Results for crystals of space group Pbam that contain oxygen: lattice parameter c and volume per atom

Listed below are the lattice parameter c and volume per atom of 6 crystals of space group Pbam that contain oxygen, each computed at the rigid-ion Morse level with LAMMPS.

```
crystal  c (Å)  volume per atom (Å³)
Ca2SnO4   3.22                13.163
Zn2SnO4   3.18                11.354
Mg2SiO4   2.87                 9.363
Sr2ZrO4   3.32                15.444
Mg2SnO4   3.09                11.168
Zn2SiO4   2.84                 9.173
```

The ranking by lattice parameter c reproduced the ranking by volume per atom exactly. The volume per atom was largest for Sr2ZrO4 (15.444 Å³) and smallest for Zn2SiO4 (9.173 Å³).